**Density of states near the Fermi level and Fermi velocity of crystals of three elements**

For 17 crystals of three elements, the density of states near the Fermi level and Fermi velocity were calculated with LDA using Quantum ESPRESSO 7.5. The results are collected in the following table. The crystal structures had been relaxed with PBEsol beforehand. No calculation is involved in the mean atomic mass, which is fixed by the chemical formula.

```
crystal,mean atomic mass (u),DOS within 0.2 eV of the Fermi level (states/eV per atom),mean Fermi velocity (×10⁵ m/s)
PtIrGe (half-Heusler),153.3,0.315,9.8
Au2PtSn (Heusler),176.9,0.446,7.6
Pd2SiGe (P4/mmm),78.4,0.481,6.6
MgNi2Sb (Heusler),65.9,0.421,6.3
TaInO2 (R-3m),81.9,0.441,6.1
PtTeSe (P3m1),133.9,0.333,5.4
Be2CoNi (Heusler),33.9,0.363,5.0
MnNi2Sb (Heusler),73.5,0.555,4.5
MnAlCd2 (Heusler),76.7,0.676,4.0
HfTiGe2 (Amm2),92.9,0.462,3.8
TaCrH (Amm2),78.0,0.618,3.8
NbCo2Ru (P4/mmm),78.0,1.010,3.3
FeNi2Pt (R-3m),92.1,1.049,3.2
MnFe2Co (P4/mmm),56.4,1.550,2.9
FeCoNi (I4mm),57.8,1.160,2.6
VMn2Si (Heusler),47.2,0.834,2.5
MnAlCo2 (Heusler),49.9,0.527,1.5
```

In general, the Fermi velocity is lower where the density of states near the Fermi level is higher. A counterexample is provided by NbCo2Ru and MnAlCo2. The former has the higher density of states near the Fermi level, 1.010 states/eV per atom as opposed to 0.527 states/eV per atom, but the higher Fermi velocity, 3.3 ×10⁵ m/s as opposed to 1.5 ×10⁵ m/s. Taken as a group, the 3 crystals that contain iron have a mean density of states near the Fermi level of 1.253 states/eV per atom, against 0.534 states/eV per atom for the rest of the table.